**Maximum gap near the Fermi level, change in volume per atom and distance to the site's neighbours of cadmium-doped crystals**

For 14 cadmium-doped crystals we calculated the maximum gap near the Fermi level, change in volume per atom and distance to the site's neighbours with PBE in VASP 6.6.1, and the table collects those values.

| crystal | crystal structure | defect | max. gap near the Fermi level (eV) | change in volume (%) | mean distance to neighbours (Å) |
|---|---|---|---|---|---|
| Al2SiO5 | Pnma | Cd-doped, cell of 32 atoms | 4.2 | 5.7 | 2.199 |
| AlGa2N3 | R3 | Cd-doped, cell of 24 atoms | 1.9 | 3.9 | 2.213 |
| Li2ZrTeO6 | R3 | Cd-doped, cell of 40 atoms | 2.5 | 3.9 | 2.173 |
| MgCO3 | R-3c | Cd-doped, cell of 40 atoms | 4.6 | 3.2 | 2.296 |
| GaAlN2 | P3m1 | Cd-doped, cell of 32 atoms | 2.1 | 2.9 | 2.180 |
| KZrCuS3 | Cmcm | Cd-doped, cell of 36 atoms | 0.8 | 2.0 | 2.479 |
| Zn2SeS | P-4m2 | Cd-doped, cell of 32 atoms | 1.4 | 1.6 | 2.540 |
| Al2GaN3 | P3m1 | Cd-doped, cell of 48 atoms | 2.4 | 1.5 | 2.163 |
| Zn6SeS5 | P3m1 | Cd-doped, cell of 36 atoms | 1.4 | 1.5 | 2.534 |
| Al3GaIn2N6 | P3m1 | Cd-doped, cell of 48 atoms | 0.9 | 1.3 | 2.205 |
| Li4AgF5 | R-3m | Cd-doped, cell of 40 atoms | 1.8 | 1.0 | 2.486 |
| K3Au3Sb2 | R-3m | Cd-doped, cell of 32 atoms | 0.9 | 0.2 | 2.798 |
| Tl2SnAs2S6 | P-3 | Cd-doped, cell of 33 atoms | 1.0 | -0.1 | 2.570 |
| InP | zinc blende | Cd-doped, cell of 32 atoms | 0.5 | -0.2 | 2.577 |

The maximum gap near the Fermi level spans from 0.5 eV for Cd-doped InP up to 4.6 eV for Cd-doped MgCO3. So change in volume per atom and maximum gap near the Fermi level tend to rise together, and a larger change in volume per atom generally means a larger maximum gap near the Fermi level. Not every crystal fits, though. Cd-doped KZrCuS3 has a change in volume per atom of 2.0 % against 1.0 % for Cd-doped Li4AgF5, but its maximum gap near the Fermi level, at 0.8 eV, is smaller than the 1.8 eV of Cd-doped Li4AgF5. The 3 crystals that contain oxygen have a mean maximum gap near the Fermi level of 3.8 eV, and the rest have one of 1.4 eV.